# Table of volume per atom, density and formation energy for crystals that contain tungsten

For 16 crystals that contain tungsten we calculated volume per atom, density and formation energy with PET-OMAD-S, using UPET, and collected the results in the table. The mean atomic mass is fixed by the chemical formula rather than computed. These results do not show that each crystal can be made. Some of them exist only on paper.

| crystal | structure | volume per atom (Å³) | mean atomic mass (u) | density (g/cm³) | formation energy (eV/atom) |
|---|---|---|---|---|---|
| Al7Rh3WMo | P312 | 14.466 | 64.8 | 7.44 | -0.37 |
| TiWSiC | R3m | 12.730 | 68.0 | 8.86 | -0.46 |
| Al5W3 | P4/mmm | 15.092 | 85.8 | 9.44 | 0.03 |
| W3MoSi5Ge3 | P4mm | 13.925 | 83.8 | 9.99 | -0.32 |
| TaW4Si9Ge | I4mm | 13.724 | 82.8 | 10.02 | -0.41 |
| VW3Si4 | Pmm2 | 14.210 | 89.4 | 10.44 | -0.19 |
| NbRe2WP4 | Pmm2 | 14.277 | 96.6 | 11.24 | -0.52 |
| ReWP2 | Pmm2 | 14.083 | 108.0 | 12.73 | -0.35 |
| WMo2 | Cmmm | 15.452 | 125.2 | 13.46 | 0.00 |
| W2Mo3 | C2/m | 15.492 | 131.1 | 14.05 | 0.00 |
| WMo | Pmm2 | 15.519 | 139.9 | 14.97 | 0.00 |
| W3Mo2 | I4/mmm | 15.558 | 148.7 | 15.87 | 0.00 |
| TaW | Cmme | 16.603 | 182.4 | 18.24 | -0.02 |
| Ta2W3 | Fmmm | 16.417 | 182.7 | 18.48 | -0.02 |
| PtW3 | Pm-3n | 15.496 | 186.7 | 20.00 | 0.00 |
| Re3W | P-6m2 | 14.911 | 185.6 | 20.67 | 0.12 |

TaW tops the table in volume per atom with 16.603 Å³, while TiWSiC comes last with 12.730 Å³. Crystals with a higher mean atomic mass mostly have a larger volume per atom as well. Re3W and WMo go against this. The mean atomic mass is 185.6 u for Re3W and 139.9 u for WMo, while the volume per atom is 14.911 Å³ for Re3W and 15.519 Å³ for WMo, so Re3W has the smaller volume per atom despite its higher mean atomic mass. For the 4 crystals that contain silicon, the mean volume per atom is 13.647 Å³. For all other crystals it is 15.280 Å³.